For 10 films that contain cerium, the surface energy and maximum atomic spin moment were computed at the PBE level with VASP. The values are given in the table.

| crystal | crystal structure | film | surface energy (J/m²) | max. spin moment of an atom (μB) |
|---|---|---|---|---|
| CePtSi2(001) | Cmcm | 6.4 Å | 1.28 | 0.7 |
| Ce2TeO2(101) | I4/mmm | 3.9 Å | 0.68 | 0.9 |
| CeRuPO(100) | P4/nmm | 6.0 Å | 1.54 | 0.6 |
| CeB6(111) | Pm-3m | 4.8 Å | 1.65 | 0.7 |
| LaCeAl2Si2(010) | Imm2 | 4.3 Å | 1.17 | 0.9 |
| CeCuBi(110) | half-Heusler | 4.8 Å | 0.76 | 1.0 |
| CePdBi(110) | half-Heusler | 12.1 Å | 0.91 | 1.0 |
| CeCu2SiGe(100) | I4mm | 4.1 Å | 1.39 | 0.9 |
| CeFeSi(100) | P4/nmm | 6.1 Å | 1.41 | 0.3 |
| CeFeNiSi(001) | Cmcm | 4.0 Å | 1.53 | 0.6 |

Among these crystals, the surface energy was highest for CeB6(111), with 1.65 J/m², and lowest for Ce2TeO2(101), with 0.68 J/m². A higher surface energy was, as a rule, accompanied by a smaller maximum atomic spin moment. One deviation concerned CeB6(111) and CeFeSi(100). Although CeB6(111) had the higher surface energy, with 1.65 J/m² against 1.41 J/m², its maximum atomic spin moment (0.7 μB) was larger than that of CeFeSi(100) (0.3 μB). A close match in surface energy between CeCu2SiGe(100) (1.39 J/m²) and CeFeSi(100) (1.41 J/m²) was not reflected in the maximum atomic spin moment, which was 0.9 μB and 0.3 μB, respectively.